In this exercise we look at 8 films that contain mercury. Their band gap and ionisation energy were calculated with r2SCAN+rVV10, using VASP, and are listed in the table. The crystal structures were relaxed beforehand with r2SCAN, a different method from the one used for these values.

| crystal | crystal structure | film | band gap (eV) | ionisation energy (eV) |
|---|---|---|---|---|
| ZnHg2Te3(010) | Imm2 | 20.6 Å | 0.64 | 5.2 |
| HgS(110) | zinc blende | 12.5 Å | 0.69 | 5.8 |
| Hg2TeSe(11-20) | R3m | 9.1 Å | 0.87 | 5.3 |
| MgHg2Te3(100) | I-4m2 | 9.2 Å | 1.28 | 5.4 |
| HgSe(110) | zinc blende | 4.3 Å | 1.35 | 5.6 |
| Cd2HgTe2S(010) | Imm2 | 4.5 Å | 1.36 | 5.5 |
| KHgS(001) | C2/m | 7.1 Å | 1.41 | 3.3 |
| MgBeHgS3(11-20) | P3m1 | 3.9 Å | 2.84 | 6.2 |

In this table, no clear link between the band gap and the ionisation energy can be seen. The ionisation energy ranges from 3.3 eV for KHgS(001) to 6.2 eV for MgBeHgS3(11-20).